# Change in volume per atom and distance to the site's neighbours of point defects in crystals that contain oxygen

Listed below are 15 point defects in crystals that contain oxygen with their change in volume per atom and distance to the site's neighbours, as computed with SevenNet-0 in SevenNet.

| crystal | crystal structure | defect | change in volume (%) | mean distance to neighbours (Å) |
|---|---|---|---|---|
| SiPbO3 | cubic perovskite | N-doped, cell of 40 atoms | −0.4 | 1.9583 |
| Fe2SiO4 | spinel | Ge-doped, cell of 28 atoms | 1.9 | 1.7952 |
| ZnIn4CdO8 | F-43m | Cl-doped, cell of 28 atoms | 3.9 | 2.6287 |
| ZnO | wurtzite | F-doped, cell of 36 atoms | 1.5 | 2.2132 |
| ZrTiO4 | Pmc2_1 | 6.25% P | −4.2 | 2.5070 |
| YTaO4 | P2/c | Sc-doped, cell of 24 atoms | 0.8 | 2.4179 |
| CsGaRe2O6 | P4/mmm | 8.33% N | 0.4 | 1.8509 |
| Ga2O3 | C2/m | N-doped, cell of 30 atoms | 1.1 | 1.9382 |
| Ba2HfRuO6 | Fm-3m | 16.7% N | 2.3 | 2.0949 |
| BaTi2As2O | P4/mmm | Mn-doped, cell of 24 atoms | 0.3 | 2.2420 |
| Ag2PdO2 | Immm | Bi-doped, cell of 35 atoms | 2.8 | 2.3669 |
| CoPtO2 | R-3m | Ga-doped, cell of 28 atoms | −0.4 | 1.9214 |
| ZnCdO2 | P3m1 | P-doped, cell of 32 atoms | 3.4 | 2.3147 |
| BaZrO3 | Cmmm | 8.33% N, +0.8% biaxial strain in the (110) plane | 0.5 | 2.1551 |
| Mg2SiGeO6 | R3 | In-doped, cell of 40 atoms | 4.7 | 2.1408 |

No clear relation between the distance to the site's neighbours and the change in volume per atom is apparent in the table. Although their distance to the site's neighbours is almost equal, 2.1551 Å for BaZrO3 with 8.33% N and 2.1408 Å for In-doped Mg2SiGeO6, the two differ clearly in change in volume per atom: 0.5 % against 4.7 %.